## Computed bulk modulus, shear modulus and Poisson's ratio of crystals that contain phosphorus

The table lists the bulk modulus, shear modulus and Poisson's ratio of 15 crystals that contain phosphorus. All values were calculated with SevenNet-0 in SevenNet 0.13.0.

| crystal | bulk modulus (GPa) | shear modulus (GPa) | Poisson's ratio |
|---|---|---|---|
| Ga7Sb2P5 (R3m) | 60.7 | 23 | 0.3303 |
| Ga4As3P (P-43m) | 64.0 | 29 | 0.3036 |
| Al3As2P (Imm2) | 79.3 | 37 | 0.2981 |
| In3SbAsP (Imm2) | 42.5 | 15 | 0.3437 |
| Ca3PF3 (Pm-3m) | 56.6 | 31 | 0.2665 |
| Al2In3As4P (R3m) | 50.9 | 19 | 0.3320 |
| GaIn3Sb2P2 (R3m) | 42.1 | 16 | 0.3319 |
| LuScPCl (R3m) | 38.6 | 24 | 0.2449 |
| Sr4P2O (I4/mmm) | 50.4 | 26 | 0.2777 |
| Ga4P3F3 (Cm) | 46.7 | 18 | 0.3335 |
| GaIn6P7 (R3m) | 57.5 | 29 | 0.2829 |
| AlIn3P4 (P-43m) | 60.6 | 28 | 0.2968 |
| Al2In3BP6 (Cm) | 72.6 | 27 | 0.3371 |
| Al2Ga2Sb3P (Pm) | 49.6 | 19 | 0.3329 |
| KP2 (cubic Laves) | 89.1 | 27 | 0.3639 |

Among these crystals, the bulk modulus of KP2 is highest, at 89.1 GPa. The bulk modulus of LuScPCl is lowest, at 38.6 GPa. In most cases, the shear modulus is higher where the bulk modulus is higher. This is a tendency, not a rule. One exception is Al2In3BP6. It has a higher bulk modulus than Ca3PF3 (72.6 GPa against 56.6 GPa), but its shear modulus is lower (27 GPa against 31 GPa).

Some of these crystals exist only on paper. The calculations do not show which ones can be made.